On the maximum atomic spin moment, change in volume per atom and gap between filled and empty levels of selenium-doped crystals

For 7 selenium-doped crystals, the maximum atomic spin moment, change in volume per atom and gap between filled and empty levels were calculated with PBE using the unnamed code, and the results are given in the following table.

\begin{tabular}{lrrrrr}
\hline
crystal & crystal structure & defect & max. spin moment of an atom (μB) & change in volume (\%) & gap between filled and empty levels (eV) \\
\hline
CsCu2I3 & Cmcm & Se-doped, cell of 24 atoms & 0.2 & -1.2 & 0.13 \\
BaSrCa2N2Cl2 & R3m & Se-doped, cell of 32 atoms & 0.3 & 0.6 & 0.00 \\
AuBr & Fddd & Se-doped, +2\% biaxial strain in the (110) plane, cell of 32 atoms & 0.3 & -0.7 & 0.40 \\
Cs2SnI3Br3 & Fmm2 & Se-doped, cell of 36 atoms & 0.4 & 0.6 & 0.36 \\
Cs2PtCl6 & Fm-3m & Se-doped, cell of 36 atoms & 0.4 & 0.4 & 0.00 \\
NaLiBrCl & R3m & Se-doped, −1.5\% biaxial strain in the (0001) plane, cell of 28 atoms & 0.5 & 0.9 & 0.00 \\
MnS & Cmc2\_1 & Se-doped, cell of 32 atoms & 3.9 & 1.0 & 1.40 \\
\hline
\end{tabular}

A mean gap between filled and empty levels of 0.00 eV was found for the 3 crystals that contain chlorine, against 0.57 eV for the rest. No clear relation between the gap between filled and empty levels and the maximum atomic spin moment was apparent in this table.